## Table of crystals that contain bismuth with shear modulus, transverse speed of sound and formation energy

We calculated the shear modulus, transverse speed of sound and formation energy of 13 crystals that contain bismuth. The method was SevenNet-0. The calculations ran in SevenNet.

| crystal | structure | shear modulus (GPa) | transverse speed of sound (km/s) | formation energy (eV/atom) |
|---|---|---|---|---|
| SrCaBi | I4/mmm | 9.57 | 1.379 | -0.723 |
| LuPtBi | P4_2/mmc | 21.31 | 1.294 | -0.831 |
| Li2Pt4BiAsO8 | P4mm | 23.37 | 1.572 | -0.977 |
| Sn4BiSb3O14 | R-3m | 65.24 | 3.053 | -1.435 |
| Sr3LaBi2 | Immm | 9.09 | 1.254 | -0.755 |
| VMnBi2 | P-3m1 | 20.33 | 1.467 | 0.281 |
| Li2TaBiO6 | R3 | 61.17 | 2.907 | -1.970 |
| In4BiAs3 | P-43m | 12.93 | 1.498 | -0.143 |
| Sr2Pd4BiAsP2 | Amm2 | 15.95 | 1.463 | -0.759 |
| Bi4AsIO4 | C2/m | 25.35 | 1.688 | -0.870 |
| Lu2YBi3O9 | P31m | 19.89 | 1.464 | -2.366 |
| GdPtBi | P4_2/mmc | 20.85 | 1.339 | -0.834 |
| Ba2ScBiO6 | P4/mmm | 67.77 | 3.187 | -2.416 |

As a rule, a higher shear modulus goes with a lower formation energy in this table. The tendency does not hold for Bi4AsIO4 and Lu2YBi3O9. The shear modulus of Bi4AsIO4 is 25.35 GPa, that of Lu2YBi3O9 is 19.89 GPa. The formation energy of Bi4AsIO4 is -0.870 eV/atom, that of Lu2YBi3O9 is -2.366 eV/atom, so it is higher for Bi4AsIO4. 6 crystals in the table contain oxygen. Their mean formation energy is -1.672 eV/atom. The mean for the others is -0.538 eV/atom. Whether all of these crystals can be made is not answered by such calculations. Some of them have only been studied on paper.